Calculated maximum gap near the Fermi level, maximum atomic spin moment and outward shift of the neighbours for point defects in crystals that contain oxygen

Here we turn to 6 point defects in crystals that contain oxygen. Their maximum gap near the Fermi level, maximum atomic spin moment and outward shift of the neighbours, as calculated with rVV10 in the unnamed code, are listed in the table that follows.

```
crystal,crystal structure,defect,max. gap near the Fermi level (eV),max. spin moment of an atom (μB),mean outward shift of neighbours (Å)
MgO,rock salt,"Mg vacancy, cell of 53 atoms",4.48,0.170,0.114
Cu2SO4,Fddd,"S-on-Cu antisite, cell of 28 atoms",1.06,0.326,0.148
GeSnO4,P-3m1,"Sn vacancy, cell of 23 atoms",0.41,0.545,-0.008
CrO3,Ama2,"Cr vacancy, cell of 31 atoms",0.72,0.406,-0.339
MgH2O2,P-3m1,"Mg vacancy, cell of 44 atoms",4.04,0.081,0.281
Bi2SeO5,Aem2,"Bi vacancy (site 2 of 3), cell of 31 atoms",1.86,0.527,-0.042
```

The table suggests that the maximum atomic spin moment generally runs against the outward shift of the neighbours: crystals whose outward shift of the neighbours is larger mostly have a maximum atomic spin moment that is smaller. The Sn vacancy in GeSnO4 is one case that doesn't fit. Its outward shift of the neighbours of −0.008 Å is larger than the −0.339 Å of the Cr vacancy in CrO3. Its maximum atomic spin moment of 0.545 μB is larger than the 0.406 μB of the Cr vacancy in CrO3. The outward shift of the neighbours is largest for the Mg vacancy in MgH2O2, where it reaches 0.281 Å, and smallest for the Cr vacancy in CrO3, where it comes to −0.339 Å.